### Lattice parameter a and elastic constant C12 of crystals with the cubic perovskite structure

I calculated the lattice parameter a and elastic constant C12 of 16 crystals with the cubic perovskite structure with MACE-MPA-0, using MACE 0.3.16, and collected the results in the table below.

| crystal | a (Å) | C12 (GPa) |
|---|---|---|
| SrGeO3 | 3.85 | 105.2 |
| NaMnF3 | 4.21 | 35.6 |
| AlRuO3 | 3.66 | 121.9 |
| SrSiO3 | 3.69 | 149.7 |
| ScAlO3 | 3.63 | 114.1 |
| SrPbO3 | 4.29 | 55.5 |
| BaPbO3 | 4.35 | 51.3 |
| BaTiO3 | 4.03 | 115.9 |
| AlBiO3 | 3.81 | 143.1 |
| MgSnO3 | 4.02 | 89.8 |
| CsMnF3 | 4.41 | 38.5 |
| NiHgF3 | 4.07 | 79.6 |
| SrTiO3 | 3.94 | 103.9 |
| SrSnO3 | 4.11 | 72.7 |
| SrRuO3 | 3.98 | 136.5 |
| NbPbO3 | 4.12 | 129.0 |

The elastic constant C12 ranges from 35.6 GPa for NaMnF3 up to 149.7 GPa for SrSiO3. As a rule, the elastic constant C12 is lower where the lattice parameter a is larger, though not in every case. NbPbO3 has a larger lattice parameter a than SrTiO3 (4.12 Å against 3.94 Å), yet its elastic constant C12 is higher (129.0 GPa against 103.9 GPa). I split the table into the 3 crystals that contain fluorine and the others. The mean elastic constant C12 is 51.2 GPa for the first group and 106.8 GPa for the second. I see a steady fall of the elastic constant C12 along SrSiO3 149.7 GPa, SrGeO3 105.2 GPa, SrSnO3 72.7 GPa, SrPbO3 55.5 GPa, where a single element moves down a group.